### Calculated density and volume per atom for elemental crystals

I calculated the density and volume per atom of 11 elemental crystals with WC. The program used was GPAW. The results are collected in the table.

| crystal | density (g/cm³) | volume per atom (Å³) |
|---|---|---|
| Bi (R-3m) | 10.079 | 34.431 |
| Sb (R-3m) | 6.784 | 29.802 |
| Zr (hcp) | 6.752 | 22.436 |
| As (R-3m) | 5.923 | 21.003 |
| Si (Ia-3) | 2.582 | 18.066 |
| Ag (bcc) | 10.617 | 16.871 |
| Ru (hcp) | 12.521 | 13.404 |
| Cu (hcp) | 9.162 | 11.518 |
| Ni (I4/mmm) | 9.347 | 10.427 |
| Fe (I4/mmm) | 8.951 | 10.360 |
| C (Ia-3) | 3.614 | 5.519 |

There is no obvious pattern linking the density to the volume per atom in these data. We use a simple relation for density. It equals the mean atomic mass over the volume per atom. For units of u and Å³, the factor 1.6605 gives g/cm³.